Summary of minimum direct gaps for crystals that contain nitrogen

The following table summarises minimum direct gaps for 15 crystals that contain nitrogen. The values were computed in VASP at the G0W0@PBEsol level. The geometries were taken from an earlier relaxation with PBEsol. The mean atomic mass follows directly from the formula of each crystal and is not a calculated result.

```
crystal             mean atomic mass (u)  minimum direct gap (eV)
AlIn3N4 (P-43m)                     53.4                      1.2
GaInN2 (R3m)                        53.1                      0.9
In2BN3 (P3m1)                       47.1                      0.9
ScInN2 (P4/mmm)                     46.9                      1.4
Sc2AlInN4 (P4/mmm)                  36.0                      1.9
YScAlN3 (P3m1)                      33.8                      2.3
GaAlN2 (P4/mmm)                     31.2                      3.6
Sc2AlGaN4 (P3m1)                    30.3                      3.9
Al2GaN3 (P6_3mc)                    27.6                      4.7
GaAl3N4 (P-43m)                     25.8                      4.8
AlN (wurtzite)                      20.5                      5.8
AlBN2 (P-4m2)                       16.5                      4.5
AlBN2 (C2)                          16.5                      4.0
B6PN5 (R3)                          13.8                      5.2
Li3N (P6/mmm)                        8.7                      2.1
```

Crystals with a higher mean atomic mass tend to have a smaller minimum direct gap, though not without exceptions. The tendency does not hold for Al2GaN3 compared with Li3N. With mean atomic mass values of 27.6 u and 8.7 u, their minimum direct gaps are 4.7 eV and 2.1 eV, so the minimum direct gap of Al2GaN3 is larger. The 5 crystals that contain indium have a mean minimum direct gap of 1.3 eV, the others one of 4.1 eV.

These results do not show that every crystal listed can be made. Some of them exist only on paper.